Below are defect formation energy and density of states near the Fermi level for 13 cobalt interstitials. All numbers come from PBEsol calculations run in VASP.

| crystal | crystal structure | defect | defect formation energy (eV) | DOS within 0.4 eV of the Fermi level (states/eV per atom) |
|---|---|---|---|---|
| Al6CoRu3 | P3m1 | Co interstitial, cell of 31 atoms | -1.787 | 0.6 |
| CoWSi4 | P4/mmm | Co interstitial, cell of 25 atoms | -0.651 | 0.4 |
| Co3NiSi8 | I4/mmm | Co interstitial, cell of 25 atoms | -0.424 | 0.2 |
| CoIrSi4 | P4/mmm | Co interstitial, cell of 25 atoms | -0.407 | 0.3 |
| CoNiIrSi6 | Imm2 | Co interstitial, cell of 37 atoms | -0.214 | 0.2 |
| CaAl9CoAu | P-6m2 | Co interstitial, cell of 25 atoms | -0.188 | 0.3 |
| CoNi3Si8 | Pm-3m | Co interstitial, cell of 25 atoms | -0.034 | 0.2 |
| CoNiSi4 | Pmmn | Co interstitial, cell of 25 atoms | 0.004 | 0.2 |
| CoNi2Si6 | Immm | Co interstitial, cell of 37 atoms | 0.032 | 0.2 |
| CoAu5Sn6 | P-3m1 | Co interstitial, cell of 37 atoms | 0.039 | 0.5 |
| CoNi2S4 | spinel | Co interstitial, cell of 29 atoms | 0.100 | 0.5 |
| Co3S4 | Fd-3m | Co interstitial, cell of 29 atoms | 0.396 | 0.6 |
| Co2NiS4 | spinel | Co interstitial, cell of 29 atoms | 0.446 | 0.5 |

- Between the Co interstitial in Al6CoRu3 (-1.787 eV) and the Co interstitial in Co2NiS4 (0.446 eV) lies the whole spread of defect formation energy in this table.
- For these entries, defect formation energy and density of states near the Fermi level appear unrelated.
- Splitting the table, the 3 crystals that contain sulfur give a mean defect formation energy of 0.314 eV, and the remaining ones -0.363 eV.